Below you find the shear modulus and maximum zone-centre phonon frequency without LO shift for 14 crystals of three elements. The numbers are calculated values. We used BEEF-vdW in VASP 6.6.1.

```
crystal	shear modulus (GPa)	max. phonon at Γ, no LO shift (cm⁻¹)
TaCuRu2 (Heusler)	76	191.2
RuGeO4 (Cmmm)	103	739.1
ZnFeCo2 (Heusler)	67	257.9
LuGaO3 (cubic perovskite)	98	726.6
Y3GaO (Pm-3m)	47	415.0
Hf3CuN4 (Pm-3m)	139	532.5
ScAuTe2 (R-3m)	10	229.6
FeCo2Pb (Heusler)	42	189.4
Y3ScO (Pm-3m)	24	302.0
Y3InO (Pm-3m)	46	372.1
CuPd2Ge (Heusler)	18	176.6
Hf3CdN4 (Pm-3m)	139	551.4
HfSiS4 (I4_1/amd)	44	564.1
YGaO3 (cubic perovskite)	100	714.4
```

In most cases a higher shear modulus goes with a higher maximum zone-centre phonon frequency without LO shift. Take TaCuRu2 and HfSiS4. The shear modulus of TaCuRu2 is higher, 76 GPa against 44 GPa. But its maximum zone-centre phonon frequency without LO shift is lower, 191.2 cm⁻¹ against 564.1 cm⁻¹.

Also look at Hf3CuN4 and LuGaO3. With 139 GPa, Hf3CuN4 has a higher shear modulus than LuGaO3, which has 98 GPa. The maximum zone-centre phonon frequency without LO shift does not follow. It is 532.5 cm⁻¹ for Hf3CuN4 and 726.6 cm⁻¹ for LuGaO3. So the maximum zone-centre phonon frequency without LO shift of Hf3CuN4 is lower. Among the crystals that contain gallium, 3 in all, the mean maximum zone-centre phonon frequency without LO shift is 618.7 cm⁻¹. Among the others it is 373.3 cm⁻¹.